The table below lists the minimum direct gap, formation energy, mean nearest-neighbour distance and density of 12 crystals that contain lithium, as calculated with PBEsol in SIESTA 5.4.2.

| crystal | minimum direct gap (eV) | formation energy (eV/atom) | mean nearest-neighbour distance (Å) | density (g/cm³) |
|---|---|---|---|---|
| Li3VO4 (I-42m) | 4.09 | −2.471 | 1.8174 | 2.6 |
| Li2TaSbO6 (R3) | 3.04 | −2.208 | 1.9711 | 6.5 |
| LiLuF4 (P2/c) | 7.00 | −3.835 | 1.9798 | 6.3 |
| LiTlGeF6 (F-43m) | 4.36 | −2.439 | 1.9959 | 5.1 |
| Li16Ta2N8O (R-3) | 3.49 | −1.122 | 2.0091 | 3.8 |
| Li2AgF3 (I4/mmm) | 2.54 | −2.235 | 2.0232 | 4.2 |
| Li3N (P6/mmm) | 1.22 | −0.513 | 2.0295 | 1.3 |
| Li4BrN (R-3m) | 1.84 | −0.998 | 2.1199 | 2.4 |
| LiMg2AlSe4 (I-42m) | 2.78 | −1.157 | 2.4735 | 3.3 |
| Li2PdSe2 (Immm) | 0.95 | −0.768 | 2.4872 | 4.4 |
| LiInSe2 (I-42d) | 1.63 | −0.870 | 2.5540 | 4.4 |
| NaLi2CuS2 (P-6m2) | 0.74 | −0.802 | 2.5704 | 3.0 |

A higher formation energy is usually accompanied by a smaller minimum direct gap in this table. Not every pair follows the trend. Li16Ta2N8O, whose formation energy is higher than that of Li2AgF3 (−1.122 eV/atom versus −2.235 eV/atom), has a minimum direct gap of 3.49 eV, which is larger than the 2.54 eV found for Li2AgF3. The same irregularity appears in the comparison of Li3N with NaLi2CuS2, where Li3N combines the higher formation energy (−0.513 eV/atom, against −0.802 eV/atom) with a minimum direct gap that is larger (1.22 eV, against 0.74 eV). The 3 crystals that contain fluorine have a mean formation energy of −2.836 eV/atom, compared with −1.212 eV/atom for the others.